Crystals of space group I-4m2 compared by minimum optical phonon frequency and maximum zone-centre phonon frequency without LO shift

The table lists minimum optical phonon frequency and maximum zone-centre phonon frequency without LO shift for 15 crystals of space group I-4m2, calculated with PET-OMat-S in UPET.

| crystal | min. optical phonon at Γ (cm⁻¹) | max. phonon at Γ, no LO shift (cm⁻¹) |
|---|---|---|
| Hg3Te2Se | 24.64 | 137.8 |
| SnAs2Se4 | -147.95 | 152.5 |
| Ga2GeTe4 | -96.01 | 195.5 |
| Sc2GeTe2Se2 | -88.23 | 205.8 |
| LaGaAs | -39.95 | 218.5 |
| Hg5Se3S2 | 21.10 | 222.1 |
| CoCuRhMo | 145.17 | 240.2 |
| Zn2HgS3 | 36.01 | 295.9 |
| Al2InSbP2 | 67.95 | 378.9 |
| SiGe4 | 64.17 | 385.6 |
| Ga2BAsP2 | 78.76 | 622.0 |
| TiMoC | 133.60 | 720.5 |
| VMnC | 126.36 | 755.5 |
| NbMnC | 149.74 | 768.1 |
| TaMnC | 131.89 | 792.5 |

The maximum zone-centre phonon frequency without LO shift and the minimum optical phonon frequency tend to rise together: a higher maximum zone-centre phonon frequency without LO shift usually comes with a higher minimum optical phonon frequency. The tendency does not hold for Ga2BAsP2 and CoCuRhMo. The maximum zone-centre phonon frequency without LO shift of Ga2BAsP2 is higher, at 622.0 cm⁻¹ against 240.2 cm⁻¹, but its minimum optical phonon frequency is lower: 78.76 cm⁻¹ against 145.17 cm⁻¹. The minimum optical phonon frequency ranges from -147.95 cm⁻¹ for SnAs2Se4 up to 149.74 cm⁻¹ for NbMnC.

A quick reading aid for the table: negative entries are imaginary frequencies, and any such mode shows that the structure is not stable as given.